### Mean nearest-neighbour distances of crystals that contain gallium

Table entries give the mean nearest-neighbour distances for 14 crystals that contain gallium. These values come from PET-MAD-S 1.6 calculations carried out in UPET. The mean atomic mass requires no calculation of the crystal. It is fixed by the composition.

| crystal | structure | mean nearest-neighbour distance (Å) | mean atomic mass (u) |
|---|---|---|---|
| AlGaIn2Bi2As2 | Pmm2 | 2.616 | 111.8 |
| LiGaAsCl | I2_12_12_1 | 2.401 | 46.8 |
| AlGaB2N4 | Cm | 1.667 | 21.8 |
| ScAl2GaO6 | P-3m1 | 1.902 | 26.5 |
| AlGaInN3 | Pmm2 | 1.948 | 42.3 |
| GaAlAs2 | P4/mmm | 2.645 | 61.6 |
| AlGaO3 | R-3c | 1.836 | 28.9 |
| AlGa5P6 | P3m1 | 2.360 | 46.8 |
| Ga4In2Sb3N3 | Cm | 2.172 | 76.3 |
| Al2Ga2Cu7 | P-6m2 | 2.408 | 58.0 |
| GaTlAs2 | P4/mmm | 2.762 | 106.0 |
| GaAlAs2 | Pmc2_1 | 2.455 | 61.6 |
| LiGa2Ru | Heusler | 2.599 | 61.9 |
| Ga5As3P2 | I-4m2 | 2.407 | 63.5 |

A higher mean atomic mass usually goes together with a larger mean nearest-neighbour distance in this table. The tendency does not hold for Ga4In2Sb3N3 and Al2Ga2Cu7. Of the two, Ga4In2Sb3N3 has the higher mean atomic mass, at 76.3 u compared with 58.0 u. Its mean nearest-neighbour distance, however, is smaller: 2.172 Å compared with 2.408 Å. The mean nearest-neighbour distance ranges from 1.667 Å for AlGaB2N4 to 2.762 Å for GaTlAs2.